The maximum gap near the Fermi level and defect formation energy of 7 fluorine interstitials are listed in the table below. All values were calculated with LDA in VASP 6.6.1.

```
crystal	crystal structure	defect	max. gap near the Fermi level (eV)	defect formation energy (eV)
LiAlO2	R-3m	F interstitial, cell of 29 atoms	5.11	2.2
MgZnO2	R-3m	F interstitial, cell of 29 atoms	1.40	1.8
SiC	P3m1	F interstitial, cell of 41 atoms	1.59	1.5
LiNbO3	R3c	F interstitial, cell of 41 atoms	2.20	0.2
SiO2	C222_1	F interstitial, cell of 37 atoms	5.22	0.0
CeO2	I4_1/amd	F interstitial, cell of 31 atoms	1.79	-1.3
NaLi3S2	Fd-3m	F interstitial, cell of 25 atoms	3.02	-2.2
```

The largest maximum gap near the Fermi level in the table is found for the F interstitial in SiO2 (5.22 eV), and the smallest maximum gap near the Fermi level for the F interstitial in MgZnO2 (1.40 eV). Within this set, the defect formation energy cannot be inferred from the maximum gap near the Fermi level, as no clear trend connects the two.

Neutral defects are assumed throughout, and atoms added or removed are taken from or given to the pure elements.